Table of distance to the site's neighbours and maximum gap near the Fermi level for carbon-doped crystals

I calculated the distance to the site's neighbours and maximum gap near the Fermi level of 8 carbon-doped crystals with r2SCAN, using the unnamed code, and collect the results in the table below.

```
crystal,crystal structure,defect,mean distance to neighbours (Å),max. gap near the Fermi level (eV)
PtS,P4_2/mmc,"C-doped, cell of 32 atoms",2.0425,0.319
ScAlN2,C2/m,"C-doped, cell of 48 atoms",2.1570,1.010
Bi2SeO2,I4/mmm,"C-doped, cell of 25 atoms",3.6499,0.894
SnS,Pnma,"C-doped, cell of 32 atoms",2.1877,0.921
In2Si2O7,C2/m,"C-doped, cell of 44 atoms",1.8013,1.566
Li4HN,I4_1/a,"C-doped, cell of 60 atoms",2.1366,0.998
Sc4AlN5,I4/m,"C-doped, cell of 30 atoms",2.2026,0.514
CuInS2,I-42d,"C-doped, cell of 32 atoms",2.0357,0.330
```

The distance to the site's neighbours ranges from 1.8013 Å for C-doped In2Si2O7 to 3.6499 Å for C-doped Bi2SeO2. The maximum gaps near the Fermi level and distances to the site's neighbours in the table do not vary together in any evident manner.